We calculated the distance to the site's neighbours, maximum gap near the Fermi level, change in volume per atom and maximum atomic spin moment of 8 point defects in crystals that contain nitrogen with PBEsol, using VASP 6.6.1. The results are listed below.

\begin{tabular}{lrrrrrr}
\hline
crystal & crystal structure & defect & mean distance to neighbours (Å) & max. gap near the Fermi level (eV) & change in volume (\%) & max. spin moment of an atom (μB) \\
\hline
InAlN2 & P3m1 & Co-doped, cell of 36 atoms & 2.00 & 0.4 & 0.15 & 2.62 \\
Na3NO3 & I4cm & 8.33\% F & 2.22 & 0.6 & 2.36 & 0.46 \\
AlN & wurtzite & Sn-doped, cell of 48 atoms & 2.15 & 3.1 & 2.31 & 0.17 \\
Sc2AlGaN4 & I-4 & 10\% Pb & 2.31 & 1.7 & 1.53 & 0.13 \\
MnN2O6 & Pa-3 & Fe-doped, cell of 36 atoms & 2.09 & 0.7 & -1.27 & 4.48 \\
Si2N2O & Cmc2\_1 & 16.7\% P & 2.19 & 3.2 & 1.99 & 0.34 \\
Ge2SnN4 & P2\_1/m & Al-doped, cell of 28 atoms & 1.87 & 1.2 & 0.36 & 0.17 \\
Li4NCl & C2/m & Co-doped, −1.5\% biaxial strain in the (10-10) plane, cell of 24 atoms & 2.11 & 0.7 & -1.20 & 1.61 \\
\hline
\end{tabular}

The maximum atomic spin moment and the maximum gap near the Fermi level tend to move in opposite directions: a larger maximum atomic spin moment usually comes with a smaller maximum gap near the Fermi level. The tendency does not hold for Si2N2O with 16.7% P and Sc2AlGaN4 with 10% Pb. Although Si2N2O with 16.7% P has a larger maximum atomic spin moment (0.34 μB against 0.13 μB), its maximum gap near the Fermi level of 3.2 eV is larger than the 1.7 eV of Sc2AlGaN4 with 10% Pb. Of all entries, Si2N2O with 16.7% P has the largest maximum gap near the Fermi level (3.2 eV) and Co-doped InAlN2 the smallest maximum gap near the Fermi level (0.4 eV).